The table below lists the work function and density of states near the Fermi level of 8 films with (11-20) faces, calculated with optB88-vdW in CP2K 2026.2. Prior to these calculations, the geometries were relaxed with PBE.

| crystal | crystal structure | film | work function (eV) | DOS within 0.2 eV of the Fermi level (states/eV per atom) |
|---|---|---|---|---|
| NbSiC2(11-20) | R3m | 8.0 Å | 4.33 | 0.30 |
| MoSiC2(11-20) | P6_3mc | 7.8 Å | 4.85 | 0.34 |
| Ga2SbP(11-20) | R-3m | 7.4 Å | 4.45 | 0.41 |
| W3AsC2(11-20) | – | 9 Å, As at the surface | 5.06 | 0.45 |
| InAg(11-20) | P3m1 | 4.9 Å | 4.27 | 0.47 |
| TaNbCN(11-20) | R3m | 6.3 Å | 4.27 | 0.58 |
| WMoC(11-20) | R3m | 6.0 Å | 4.33 | 0.82 |
| MoP(11-20) | WC type | 8.1 Å | 4.80 | 0.97 |

In the present data, the density of states near the Fermi level gives no reliable indication of the work function. The mean density of states near the Fermi level is 0.71 states/eV per atom for the 3 crystals that contain molybdenum and 0.44 states/eV per atom for the rest of the set. The density of states near the Fermi level is highest for MoP(11-20) (0.97 states/eV per atom) and lowest for NbSiC2(11-20) (0.30 states/eV per atom).